Each row of the table is one of 17 crystals of space group Cm that contain carbon. The columns hold mean nearest-neighbour distance, formation energy and minimum optical phonon frequency, and these were computed in UPET 0.3.1 with PET-OMAD-S.

```
crystal       mean nearest-neighbour distance (Å)  formation energy (eV/atom)  min. optical phonon at Γ (cm⁻¹)
SiSnC                                      1.8997                       0.504                             79.0
Si7GeC6                                    1.8360                       0.418                             38.3
NaLuC4                                     1.6693                       0.409                            109.7
CaMgC4                                     1.6240                       0.302                             98.0
TiSi3C4                                    1.7762                       0.297                            141.4
Si3Ge2PbC2                                 2.0967                       0.263                            -53.2
Si3Ge2SnC2                                 2.0714                       0.194                             37.8
Si5SnC6                                    1.8983                      -0.021                            129.0
NbW3CN3                                    1.9788                      -0.171                             52.4
TaW3CN3                                    1.9810                      -0.173                             63.6
W5Mo2C7                                    2.1843                      -0.232                             95.2
VW3CN3                                     1.9683                      -0.391                            112.5
TiTa5Si3C3                                 2.2371                      -0.465                             81.8
Ti4Mo4C5                                   2.0837                      -0.542                            170.9
Zr2HfWC4                                   2.2415                      -0.759                            107.1
Ti3Mo5CN7                                  2.1303                      -0.953                           -109.1
Zr3Hf3SiC2N3                               2.2484                      -1.284                            103.6
```

Of all the crystals here, Ti4Mo4C5 has the highest minimum optical phonon frequency, with 170.9 cm⁻¹. The lowest minimum optical phonon frequency is found for Ti3Mo5CN7, with -109.1 cm⁻¹. We find no clear trend connecting mean nearest-neighbour distance and minimum optical phonon frequency for these crystals. Although Si3Ge2SnC2 and Ti4Mo4C5 agree closely in mean nearest-neighbour distance (2.0714 Å against 2.0837 Å), they differ clearly in minimum optical phonon frequency. The values are 37.8 cm⁻¹ and 170.9 cm⁻¹.

In this table, a negative phonon frequency stands for an imaginary one. An imaginary frequency means the structure is not stable in this form. We should keep one limit in mind. These calculations cannot tell us whether every crystal here can actually be made, and some exist only on paper.